### Computed gap between filled and empty levels, change in volume per atom and distance to the site's neighbours for cadmium-doped crystals that contain tin

Listed below are 9 cadmium-doped crystals that contain tin together with their gap between filled and empty levels, change in volume per atom and distance to the site's neighbours. These quantities were computed at the r2SCAN level, and the unnamed code was used for all calculations.

```
crystal	crystal structure	defect	gap between filled and empty levels (eV)	change in volume (%)	mean distance to neighbours (Å)
Cu2ZnSnSe4	I-42m	Cd-doped, cell of 32 atoms	0.000	2.92	2.630
ZnSnAs2	I-42d	Cd-doped, cell of 32 atoms	0.255	1.48	2.614
Zn2Sn2SbAs3	C2	Cd-doped, cell of 32 atoms	0.078	1.43	2.660
SnO2	Pbcn	Cd-doped, cell of 24 atoms	0.158	1.57	2.169
ScAuSn	half-Heusler	Cd-doped, cell of 48 atoms	0.000	0.55	2.865
Ca2SnO4	Pbam	Cd-doped, cell of 28 atoms	0.086	1.00	2.216
ZnIn2SnAs4	I-42m	Cd-doped, cell of 32 atoms	0.136	1.44	2.628
Cu2ZnSnS4	Pmn2_1	Cd-doped, cell of 32 atoms	0.371	1.75	2.525
Ag2SnTe2Se	Cm	Cd-doped, cell of 36 atoms	0.000	0.91	2.813
```

A larger distance to the site's neighbours is generally accompanied by a smaller gap between filled and empty levels, although the trend is not strict. This tendency does not hold for Cd-doped ZnSnAs2 and Cd-doped Ca2SnO4. Although Cd-doped ZnSnAs2 has the larger distance to the site's neighbours of the two (2.614 Å against 2.216 Å), its gap between filled and empty levels, 0.255 eV, is larger than that of Cd-doped Ca2SnO4, 0.086 eV. For Cd-doped Cu2ZnSnSe4 and Cd-doped ZnSnAs2, the distance to the site's neighbours is practically identical, at 2.630 Å and 2.614 Å, whereas the gap between filled and empty levels differs markedly, at 0.000 eV and 0.255 eV.